Calculated density and volume per atom for crystals that contain oxygen

We calculated density and volume per atom for 11 crystals that contain oxygen. All values come from WC calculations carried out in SIESTA 5.4.2.

| crystal | structure | density (g/cm³) | volume per atom (Å³) |
|---|---|---|---|
| SrHfO3 | P4/mbm | 7.7 | 13.6 |
| La3TiAl2O9 | Cmmm | 6.5 | 11.3 |
| SiO2 | Ima2 | 1.9 | 17.3 |
| NaNb2AgO6 | R3 | 5.7 | 12.1 |
| Al2GaInO6 | R3 | 5.6 | 9.9 |
| SrHfO2F2 | R3m | 7.1 | 13.1 |
| Ta2O5 | C2/c | 8.9 | 11.8 |
| Ta2NbVO10 | Amm2 | 4.9 | 16.2 |
| ScAlIn2O6 | C2/m | 5.9 | 11.1 |
| CaCoO2 | P4/mmm | 4.8 | 11.3 |
| HfPbO3 | R3m | 10.2 | 14.1 |

- Of all the entries, SiO2 reaches the largest volume per atom and Al2GaInO6 the smallest, with 17.3 Å³ and 9.9 Å³ respectively.
- No clear connection between volume per atom and density can be seen among these crystals.
- To obtain the density in g/cm³, the mean atomic mass in u is divided by the volume per atom in Å³, and the result is multiplied by 1.6605.
- Of the crystals in the table, 3 contain aluminium. Their mean volume per atom is 10.8 Å³, against 13.7 Å³ for the others.